### Table of formation energy and mean nearest-neighbour distance: crystals that contain silver

For 11 crystals that contain silver, the formation energy and mean nearest-neighbour distance were calculated with PBEsol using VASP, and the table gives the results.

| crystal | formation energy (eV/atom) | mean nearest-neighbour distance (Å) |
|---|---|---|
| Li3Ag3BrF5 (P3m1) | -1.7461 | 2.26 |
| MnAgF3 (cubic perovskite) | -1.6478 | 2.20 |
| Cs2AgAsCl6 (P4/mmm) | -1.2289 | 2.71 |
| Ag2BiSbO4 (C2) | -0.8251 | 2.05 |
| NaAg2 (cubic Laves) | -0.0549 | 2.93 |
| Ga5Ag3 (Amm2) | -0.0092 | 2.68 |
| AgSn (P4mm) | 0.0187 | 2.93 |
| AgH2N (I-4) | 0.1235 | 1.36 |
| VAg8 (I4/mmm) | 0.1607 | 2.85 |
| Mn2CuAgSb2 (P-4m2) | 0.1937 | 2.70 |
| CuAg2C3S3N3 (Cm) | 0.2232 | 1.51 |

In this table, the mean nearest-neighbour distance and the formation energy show no clear relation. The formation energy ranges from -1.7461 eV/atom for Li3Ag3BrF5 to 0.2232 eV/atom for CuAg2C3S3N3. Cs2AgAsCl6 and Ga5Ag3 have nearly the same mean nearest-neighbour distance, 2.71 Å and 2.68 Å, but clearly different formation energies: -1.2289 eV/atom and -0.0092 eV/atom.